## Densities of states near the Fermi level of crystals that contain carbon

Below are densities of states near the Fermi level of 9 crystals that contain carbon. None of the values is measured. They were computed in Quantum ESPRESSO 7.5 with optB88-vdW. Structure relaxation used a different method: r2SCAN. The mean atomic mass is not a calculated result. It follows from the formula.

```
crystal             mean atomic mass (u)  DOS within 0.2 eV of the Fermi level (states/eV per atom)
Ti3AlC (Pm-3m)                     36.52                                                        0.6
ZrTi2C3 (Immm)                     37.17                                                        0.2
MoSiC (I4mm)                       45.35                                                        0.6
InBC (P6_3/mmc)                    45.88                                                        0.3
NbMo3C2N2 (Pm)                     54.10                                                        0.3
Ge7C (P-43m)                       65.05                                                        0.1
WCO (C2/m)                         70.62                                                        0.4
Ta2Nb2CN3 (I4/mmm)                 75.22                                                        0.5
WCS (C2/m)                         75.97                                                        0.4
```

Knowing the mean atomic mass of a crystal here says little about its density of states near the Fermi level. Compare MoSiC and InBC. Their mean atomic masses are 45.35 u and 45.88 u, nearly equal. Their densities of states near the Fermi level are 0.6 states/eV per atom and 0.3 states/eV per atom, clearly apart.